Computed degree of spin polarisation near the Fermi level, density of states near the Fermi level and net spin moment per atom in crystals that contain oxygen

For 6 crystals that contain oxygen I calculated the degree of spin polarisation near the Fermi level, density of states near the Fermi level and net spin moment per atom with PBEsol, using GPAW, and the following table sets out the results. These values rest on structures that had already been relaxed, using PBE rather than the present method. One column differs from the others: the mean atomic mass is given by the formula, not by the calculations.

| crystal | structure | degree of spin polarisation (%) | DOS within 0.2 eV of the Fermi level (states/eV per atom) | net moment per atom (μB) | mean atomic mass (u) |
|---|---|---|---|---|---|
| Ba2RuPbO6 | C2/m | 8 | 0.39 | 0.148 | 67.9 |
| Cd2CoTeO6 | Fm-3m | 91 | 0.60 | 0.322 | 50.7 |
| KTiTeO | Pmm2 | 83 | 0.62 | 0.270 | 57.6 |
| ScTi2AlO6 | P4/mmm | 100 | 0.70 | 0.200 | 26.4 |
| MnAl3O6 | R3 | 100 | 0.44 | 0.400 | 23.2 |
| Li2FeNiO4 | I-4m2 | 37 | 0.53 | 0.447 | 24.1 |

On the whole, crystals with a larger net spin moment per atom have a lower mean atomic mass, though the rule is not strict. I would point to Cd2CoTeO6 and ScTi2AlO6 as a case that goes against this. Although Cd2CoTeO6 has the larger net spin moment per atom (0.322 μB, compared with 0.200 μB), its mean atomic mass (50.7 u) is higher than that of ScTi2AlO6 (26.4 u). I find the largest net spin moment per atom for Li2FeNiO4, at 0.447 μB, and the smallest for Ba2RuPbO6, at 0.148 μB.